**Crystals that contain oxygen compared by Debye temperature and Poisson's ratio**

Here are 13 crystals that contain oxygen. Their Debye temperature and Poisson's ratio were calculated with PBEsol in the unnamed code.

| crystal | structure | elastic Debye temperature (K) | Poisson's ratio |
|---|---|---|---|
| Si3GeN4O2 | P1 | 716 | 0.202 |
| Mg4ZnCdO6 | Pm | 640 | 0.263 |
| SiGe2SnO8 | Immm | 687 | 0.276 |
| LiAlO2 | P4_12_12 | 661 | 0.278 |
| HfO2 | Pca2_1 | 490 | 0.281 |
| Mg3Zn2CdO6 | P3m1 | 576 | 0.290 |
| Ti2Pb2O5 | P4/mmm | 370 | 0.294 |
| LuHO2 | Pa-3 | 460 | 0.298 |
| MgTiGeO5 | Amm2 | 630 | 0.308 |
| SnSb2O6 | R3 | 250 | 0.312 |
| Ba2CuTeO6 | I4/mmm | 328 | 0.327 |
| Lu3YO6 | Pm | 327 | 0.363 |
| ZrTiO4 | P6_3mc | 299 | 0.422 |

Crystals with a higher Debye temperature mostly have a lower Poisson's ratio. Compare MgTiGeO5 and HfO2: the Debye temperature of MgTiGeO5 is higher (630 K against 490 K), while its Poisson's ratio is higher (0.308 against 0.281). The Debye temperature averages 678 K over the 3 crystals that contain germanium and 440 K over the rest.